Crystals that contain gold and their calculated density of states near the Fermi level and Fermi velocity

For 16 crystals that contain gold, the density of states near the Fermi level and Fermi velocity listed here were obtained from calculations with LDA (VWN), carried out in FLEUR. The crystal structures had previously been relaxed with r2SCAN, and these calculations were made on the relaxed structures.

| crystal | DOS within 0.2 eV of the Fermi level (states/eV per atom) | mean Fermi velocity (×10⁵ m/s) |
|---|---|---|
| Al2Au (antifluorite) | 0.31 | 10.899 |
| AuSn (NiAs type) | 0.33 | 11.558 |
| MgAuSn (half-Heusler) | 0.35 | 9.840 |
| InAuSn (half-Heusler) | 0.36 | 10.542 |
| AlAuTe2 (P-3m1) | 0.37 | 6.432 |
| AuSn (CsCl type) | 0.43 | 12.131 |
| AuSn (Cmcm) | 0.45 | 10.404 |
| GaAuTe2 (P-3m1) | 0.46 | 7.182 |
| InNiAu2 (I-4m2) | 0.49 | 6.616 |
| LuAu (CsCl type) | 0.49 | 7.069 |
| Ni2AuSi (Heusler) | 0.51 | 6.505 |
| YNbCoAu (Amm2) | 0.54 | 3.407 |
| InAuSb2 (P3m1) | 0.55 | 6.270 |
| Ni2AuSn (F-43m) | 0.60 | 5.956 |
| ThAu (Cmcm) | 1.10 | 3.155 |
| TiAu (CsCl type) | 1.78 | 2.537 |

Crystals with a higher density of states near the Fermi level tend, on the whole, to have a lower Fermi velocity. The tendency does not hold for AuSn (CsCl type) and MgAuSn. With a density of states near the Fermi level of 0.43 states/eV per atom, AuSn (CsCl type) lies above MgAuSn at 0.35 states/eV per atom, yet the Fermi velocity of AuSn (CsCl type) is higher, with 12.131 ×10⁵ m/s against 9.840 ×10⁵ m/s. The highest density of states near the Fermi level in the table belongs to TiAu (1.78 states/eV per atom). The lowest is that of Al2Au (0.31 states/eV per atom).